### Calculated band gap, surface energy and electron affinity of films that contain selenium

Listed below are 11 films that contain selenium with their band gap, surface energy and electron affinity, all calculated with PBEsol using GPAW 26.7.0.

```
crystal          crystal structure    film  band gap (eV)  surface energy (J/m²)  electron affinity (eV)
Hg3Te2Se(11-20)               P3m1   9.1 Å           0.63                  0.165                     4.4
TlAgSe2(11-20)                 R3m   4.3 Å           0.97                  0.206                     4.6
Li2Ga2Se3S(010)                 Cm   3.9 Å           2.76                  0.216                     3.6
ZnCdSeS(11-20)                 R3m  10.0 Å           1.56                  0.297                     4.2
ZnCd3Se4(010)                   Cm  10.5 Å           1.47                  0.301                     4.3
BaSe(001)                rock salt  16.4 Å           1.73                  0.329                     2.5
ZnSe(11-20)               wurtzite  11.9 Å           1.90                  0.374                     3.9
MgCd2Se3(100)                I-4m2  10.7 Å           1.59                  0.401                     4.2
MgSe(10-10)               wurtzite  11.0 Å           2.60                  0.464                     3.7
Pb4TeSe2S(100)                C2/m  21.3 Å           0.49                  0.479                     4.6
BeSe(110)              zinc blende  10.9 Å           2.22                  0.624                     3.7
```

As a tendency, the electron affinity and the band gap move in opposite directions. MgSe(10-10) and BaSe(001) are one exception to this tendency: MgSe(10-10) has the larger electron affinity (3.7 eV against 2.5 eV), yet its band gap is larger (2.60 eV against 1.73 eV).